We calculated the density and volume per atom of 10 crystals of space group I-42m with PBE, using VASP 6.6.1. The values are collected below. The mean atomic mass is not a calculated result. It follows from the formula.

```
crystal,mean atomic mass (u),density (g/cm³),volume per atom (Å³)
Si,28.1,2.26,20.7
AlB3P4,22.9,2.76,13.8
C,12.0,3.20,6.2
YAl3N4,28.2,3.82,12.3
MgCd3Se4,84.7,4.83,29.1
RbAg2SnSe4,92.0,5.21,29.3
InB3As4,55.9,5.40,17.2
Sb2Te4O,110.0,6.06,30.1
HfSiO4,45.1,6.97,10.7
B4Bi3P,87.6,8.02,18.1
```

Sorting by density roughly sorts by mean atomic mass too: a higher density mostly goes with a higher mean atomic mass. HfSiO4 goes against this tendency. Its density is higher than that of RbAg2SnSe4 (6.97 g/cm³ against 5.21 g/cm³), yet its mean atomic mass is lower (45.1 u against 92.0 u). The lower density of RbAg2SnSe4 comes from the space its atoms occupy. Its volume per atom is 29.3 Å³, compared with 10.7 Å³ for HfSiO4, and this outweighs its heavier atoms. B4Bi3P has the highest density, at 8.02 g/cm³. Si has the lowest, at 2.26 g/cm³.